# Computed net spin moments per atom, crystals that contain cadmium

The data set covers 15 crystals that contain cadmium. Their net spin moments per atom are computed values, from PBE calculations run in SIESTA. Structures were taken as relaxed with PBEsol prior to the calculations reported here. The mean atomic mass is not a calculated result. It follows directly from the chemical formula.

| crystal | net moment per atom (μB) | mean atomic mass (u) |
|---|---|---|
| MnCdTe2 (P3m1) | 1.250 | 105.64 |
| CdFeTeSe (R3m) | 0.982 | 93.71 |
| CdFeTeS (Pmmm) | 0.000 | 81.98 |
| CdCoPb2O4 (P4/mmm) | 0.234 | 81.22 |
| CrCdSe2 (R3m) | 1.000 | 80.59 |
| CdFeTeO (Pmmm) | 0.000 | 77.96 |
| Na2CdFeAs2 (P-4m2) | 0.595 | 60.68 |
| Cd2Co3Ni3N2 (Pmmm) | 0.349 | 60.57 |
| MnCd3O4 (Pm-3m) | 0.000 | 57.02 |
| Na4ZnCdFe2As4 (I-42m) | 0.566 | 56.76 |
| VCdSeO2 (P4/mmm) | 0.163 | 54.86 |
| Cd2MoSiO6 (Fm-3m) | 0.163 | 44.48 |
| CdCo4O5 (Cm) | 1.093 | 42.81 |
| CdFe2O4 (I4_1/amd) | 0.000 | 41.16 |
| CdFe2SiO6 (P-3m1) | 0.696 | 34.82 |

No consistent link between net spin moment per atom and mean atomic mass is apparent in these data.